Table of band gaps for crystals of space group C2/c

We ran HSE06 calculations in VASP for 13 crystals of space group C2/c and report their band gaps in the following table. The relaxation of the structures was carried out with PBEsol, before the calculations reported here. Unlike the other columns, the mean atomic mass is simply worked out from the formula.

\begin{tabular}{lrr}
\hline
crystal & band gap (eV) & mean atomic mass (u) \\
\hline
SbS2 & 0.99 & 61.96 \\
NbAg3O4 & 2.02 & 60.06 \\
PdP2 & 0.85 & 56.12 \\
VAg3O4 & 1.97 & 54.82 \\
SbO2 & 3.41 & 51.25 \\
KSbO2 & 2.85 & 48.21 \\
LaScO3 & 5.74 & 46.37 \\
TiO2 & 5.23 & 26.62 \\
Li2ZrO3 & 5.55 & 25.52 \\
NaVO3 & 4.81 & 24.39 \\
CaC2 & 3.15 & 21.37 \\
LiVO3 & 3.95 & 21.18 \\
Li2TiO3 & 4.00 & 18.29 \\
\hline
\end{tabular}

- As a rule, the band gap tends to be smaller where the mean atomic mass is higher.
- Against the tendency, the band gap of LaScO3 is larger than that of LiVO3 (5.74 eV against 3.95 eV), even though LaScO3 has the higher mean atomic mass (46.37 u against 21.18 u).
- For the 10 entries that contain oxygen, the band gap averages 3.95 eV. The remaining entries average 1.66 eV.